### Crystals of space group P-3m1 that contain tellurium: lattice parameter c, volume per atom, minimum direct gap and formation energy

This entry collects calculated values of the lattice parameter c, volume per atom, minimum direct gap and formation energy for 6 crystals of space group P-3m1 that contain tellurium. All calculations were carried out in SIESTA at the WC level.

| crystal | c (Å) | volume per atom (Å³) | minimum direct gap (eV) | formation energy (eV/atom) |
|---|---|---|---|---|
| Ge3Te2S | 9.9482 | 24.1 | 0.212 | -0.17 |
| Pb3Te2S | 10.8970 | 31.1 | 0.618 | -0.47 |
| NaLiCu2Te2 | 7.5937 | 20.6 | 0.987 | -0.47 |
| KLiCu2Te2 | 8.1849 | 22.7 | 1.015 | -0.53 |
| RbLiCu2Te2 | 8.5006 | 23.8 | 0.891 | -0.54 |
| Sr2CaTe3 | 11.2530 | 34.3 | 2.640 | -1.80 |

Sorted by volume per atom, the crystals appear in exactly the same order as when sorted by lattice parameter c, without exception. At the upper end of the lattice parameter c values stands Sr2CaTe3, with 11.2530 Å. At the lower end stands NaLiCu2Te2, with 7.5937 Å.